## Calculated minimum optical phonon frequency, density, maximum zone-centre phonon frequency without LO shift and volume per atom, crystals that contain phosphorus

This data set holds 7 crystals that contain phosphorus with their minimum optical phonon frequency, density, maximum zone-centre phonon frequency without LO shift and volume per atom, all calculated with PBEsol using VASP.

| crystal | min. optical phonon at Γ (cm⁻¹) | density (g/cm³) | max. phonon at Γ, no LO shift (cm⁻¹) | volume per atom (Å³) |
|---|---|---|---|---|
| In3CuP2Te2 (P-4m2) | 42 | 5.5 | 303.63 | 27.46 |
| In5SbP4 (I-4m2) | 33 | 5.0 | 313.42 | 27.08 |
| CdSnP2 (P-4m2) | 56 | 4.9 | 316.06 | 25.07 |
| BSbP2 (P3m1) | 70 | 4.7 | 793.40 | 17.26 |
| AlGa2P2N (P3m1) | 81 | 3.9 | 579.66 | 17.22 |
| ScGaAsP (P3m1) | 49 | 3.8 | 357.75 | 24.25 |
| Al3Sb2P (I-4m2) | 57 | 3.8 | 379.67 | 26.08 |

At the two ends of the range of volume per atom stood In3CuP2Te2 with 27.46 Å³ and AlGa2P2N with 17.22 Å³. A larger volume per atom tended to go with a lower maximum zone-centre phonon frequency without LO shift in this table.

BSbP2 and AlGa2P2N did not fit this. The volume per atom of BSbP2 was larger (17.26 Å³ against 17.22 Å³), but its maximum zone-centre phonon frequency without LO shift, 793.40 cm⁻¹, was higher than the 579.66 cm⁻¹ of AlGa2P2N. A close match in volume per atom (17.26 Å³ for BSbP2, 17.22 Å³ for AlGa2P2N) did not carry over to the maximum zone-centre phonon frequency without LO shift, which was 793.40 cm⁻¹ and 579.66 cm⁻¹ respectively.